Computed values of effective electron mass and Poisson's ratio for crystals of three elements

In the table I have put together the effective electron mass and Poisson's ratio of 10 crystals of three elements. I calculated every value myself in VASP at the LAK level.

| crystal | structure | electron mass (mₑ) | Poisson's ratio |
|---|---|---|---|
| BeSeO4 | I-4 | 0.7 | 0.179 |
| BeTeO4 | I-4 | 0.6 | 0.205 |
| Al4As3P | P-43m | 0.3 | 0.234 |
| BaSnO3 | cubic perovskite | 0.2 | 0.236 |
| KTaO3 | cubic perovskite | 0.4 | 0.236 |
| SrZrO3 | cubic perovskite | 0.5 | 0.256 |
| Ca3SbAs | Pmm2 | 0.8 | 0.272 |
| BaHF | half-Heusler | 1.5 | 0.281 |
| KNbO3 | R3m | 1.1 | 0.343 |
| KPbCl3 | cubic perovskite | 0.3 | 0.353 |

Of all the crystals in the table, KPbCl3 has the highest Poisson's ratio (0.353) and BeSeO4 the lowest (0.179). Comparing the Poisson's ratio with the effective electron mass, I did not see a consistent pattern in these crystals.